### Calculated minimum direct gaps for crystals that contain oxygen

We calculated the minimum direct gaps of 12 crystals that contain oxygen with HSE06, using the unnamed code. The results are summarized in the table. The crystal structures had been relaxed with PBE before these calculations. The mean atomic mass in the table follows from the chemical formula alone.

| crystal | structure | mean atomic mass (u) | minimum direct gap (eV) |
|---|---|---|---|
| CaBe3O4 | P-62c | 16.4 | 5.4 |
| MgO | rock salt | 20.2 | 6.2 |
| Si3GeO8 | Pmm2 | 23.7 | 5.6 |
| SiGeO4 | Cmmm | 27.5 | 4.7 |
| YNbO4 | Cmmm | 41.0 | 3.9 |
| MgZnSn2O6 | R3 | 42.3 | 3.6 |
| Zn6CdO7 | C2/m | 44.0 | 2.3 |
| BaSrZr2O6 | Amm2 | 50.3 | 5.1 |
| MgCd2SnO4 | P4mm | 54.0 | 1.9 |
| In2WO6 | P4_2/mnm | 56.6 | 2.9 |
| BaZnSeO | Pm | 74.4 | 1.9 |
| Ca4Bi2O | I4/mmm | 84.9 | 1.8 |

The largest minimum direct gap in the table belongs to MgO, at 6.2 eV, and the smallest to Ca4Bi2O, at 1.8 eV. In most cases, a crystal whose mean atomic mass is higher has a smaller minimum direct gap. One exception is BaSrZr2O6. Its mean atomic mass of 50.3 u is higher than the 41.0 u of YNbO4, but its minimum direct gap, 5.1 eV, is larger than that of YNbO4, 3.9 eV. Of the crystals listed, 3 contain zinc. Their mean minimum direct gap is 2.6 eV, compared with 4.2 eV for the others. Whether every crystal here can be made is beyond what these calculations show. Some of them exist only on paper.